For 17 point defects in crystals that contain phosphorus the table gives distance to the site's neighbours and change in volume per atom, each value calculated at the PET-OMat-S level with UPET.

```json
[
  {"crystal": "CsPH2O4", "crystal structure": "P2_1", "defect": "25% Sn", "mean distance to neighbours (Å)": 1.97, "change in volume (%)": 7.640},
  {"crystal": "Al2Ga4P3N3", "crystal structure": "P3m1", "defect": "11.1% C", "mean distance to neighbours (Å)": 2.02, "change in volume (%)": 0.277},
  {"crystal": "RhP2", "crystal structure": "P2_1/c", "defect": "Fe-doped, cell of 36 atoms", "mean distance to neighbours (Å)": 2.27, "change in volume (%)": -1.200},
  {"crystal": "BP", "crystal structure": "zinc blende", "defect": "In-doped, cell of 54 atoms", "mean distance to neighbours (Å)": 2.33, "change in volume (%)": 3.717},
  {"crystal": "Al4Sb3P", "crystal structure": "P-43m", "defect": "Si-doped, cell of 32 atoms", "mean distance to neighbours (Å)": 2.45, "change in volume (%)": -1.387},
  {"crystal": "AlGa3P4", "crystal structure": "P-4m2", "defect": "As-doped, cell of 32 atoms", "mean distance to neighbours (Å)": 2.45, "change in volume (%)": 0.803},
  {"crystal": "GaP", "crystal structure": "zinc blende", "defect": "S-doped, cell of 32 atoms", "mean distance to neighbours (Å)": 2.48, "change in volume (%)": 0.252},
  {"crystal": "TaNb3P4", "crystal structure": "C2", "defect": "Ti-doped, cell of 32 atoms", "mean distance to neighbours (Å)": 2.53, "change in volume (%)": -0.237},
  {"crystal": "Ga5InP6", "crystal structure": "P3m1", "defect": "Cd-doped, cell of 36 atoms", "mean distance to neighbours (Å)": 2.54, "change in volume (%)": 1.314},
  {"crystal": "Al8Sb3As3P2", "crystal structure": "P3m1", "defect": "16.7% Ge", "mean distance to neighbours (Å)": 2.54, "change in volume (%)": 0.175},
  {"crystal": "AlIn2SbP2", "crystal structure": "I-4m2", "defect": "Ge-doped, cell of 30 atoms", "mean distance to neighbours (Å)": 2.55, "change in volume (%)": -1.102},
  {"crystal": "Ga4In3As2P5", "crystal structure": "Cm", "defect": "11.1% Sn", "mean distance to neighbours (Å)": 2.60, "change in volume (%)": 0.220},
  {"crystal": "TaNbP2", "crystal structure": "Pc", "defect": "Se-doped, cell of 32 atoms", "mean distance to neighbours (Å)": 2.61, "change in volume (%)": 0.619},
  {"crystal": "AlGa3Sb3P", "crystal structure": "Cm", "defect": "16.7% Ge", "mean distance to neighbours (Å)": 2.66, "change in volume (%)": 1.069},
  {"crystal": "In6Sb2As3P", "crystal structure": "P3m1", "defect": "Cd-doped, cell of 36 atoms", "mean distance to neighbours (Å)": 2.74, "change in volume (%)": -0.493},
  {"crystal": "Ga2In6As7P", "crystal structure": "Pm", "defect": "Se-doped, cell of 32 atoms", "mean distance to neighbours (Å)": 2.77, "change in volume (%)": 0.695},
  {"crystal": "SrCd2AsP", "crystal structure": "P4mm", "defect": "Au-doped, cell of 30 atoms", "mean distance to neighbours (Å)": 3.12, "change in volume (%)": -0.529}
]
```

If you try to line up the distances to the site's neighbours against the changes in volume per atom, no clear pattern comes out for these crystals. If you run down the column, Au-doped SrCd2AsP has the largest distance to the site's neighbours at 3.12 Å, and CsPH2O4 with 25% Sn has the smallest at 1.97 Å.